**Sheets that contain selenium: band gap and mean nearest-neighbour distance**

The table below lists the band gap and mean nearest-neighbour distance of 10 sheets that contain selenium, all calculated with PBEsol in VASP 6.6.1.

| crystal | band gap (eV) | mean nearest-neighbour distance (Å) |
|---|---|---|
| Zr2TiSnSe3S5 | 0.00 | 2.505 |
| SiSn2Te4Se2 | 0.00 | 2.683 |
| PtWSe4 | 0.00 | 2.518 |
| GeSnBiSb3Se8 | 0.00 | 2.765 |
| Sn4TeSe4S3 | 0.64 | 2.655 |
| ScSb3Te5Se | 0.68 | 2.856 |
| Ge4TeSe2S | 0.88 | 2.512 |
| Pt4Te3Se4S | 1.07 | 2.504 |
| Pt4TeSe4S3 | 1.31 | 2.446 |
| WMoSe3S | 1.55 | 2.458 |

The mean nearest-neighbour distance is largest for ScSb3Te5Se, at 2.856 Å, and smallest for Pt4TeSe4S3, at 2.446 Å. Crystals with a larger mean nearest-neighbour distance tend to have a smaller band gap, though the trend is not strict. The trend breaks for ScSb3Te5Se relative to Zr2TiSnSe3S5, where a larger mean nearest-neighbour distance (2.856 Å rather than 2.505 Å) comes with a band gap that is larger, namely 0.68 eV rather than 0.00 eV. Despite a very similar mean nearest-neighbour distance, 2.505 Å and 2.504 Å, the band gap of Zr2TiSnSe3S5 (0.00 eV) is clearly different from that of Pt4Te3Se4S (1.07 eV).